Computed volume per atom and band gap for crystals of space group R3m that contain phosphorus

For 18 crystals of space group R3m that contain phosphorus, the table gives the volume per atom and band gap as obtained from r2SCAN calculations carried out with the unnamed plane-wave code. A calculation of this kind does not establish that a crystal can be made, and some of the crystals considered here exist only on paper.

```
crystal        volume per atom (Å³)  band gap (eV)
In5Sb2AsP2                    29.97            0.0
Ga5As2P2N                     19.40            0.0
Ga5Sb2P3                      23.53            0.0
In4SbAsP2                     28.69            0.0
TlBAsP                        20.13            0.0
GaB6P7                        12.73            0.0
AlIn4Sb3P2                    30.14            0.0
Ga3InSb2P2                    25.83            0.0
In5As2P2N                     24.66            0.0
AgGePS                        21.40            0.1
In7As6P                       28.09            0.2
Al5AsP3N                      18.83            0.4
Al5As2P2N                     19.27            0.4
Al4In4Sb3AsP4                 26.64            0.7
In5AsP4                       26.29            0.7
AlIn4As2P3                    25.69            0.8
Ti2AlPt2P                     17.17            0.9
AlInP2                        23.06            1.6
```

The volume per atom ranges from 12.73 Å³ for GaB6P7 to 30.14 Å³ for AlIn4Sb3P2. If the crystals are sorted by band gap, their volume per atom shows no clear pattern. Only one element differs between the members of the series Al5As2P2N 19.27 Å³, Ga5As2P2N 19.40 Å³, In5As2P2N 24.66 Å³, moving down a group, and the volume per atom increases throughout.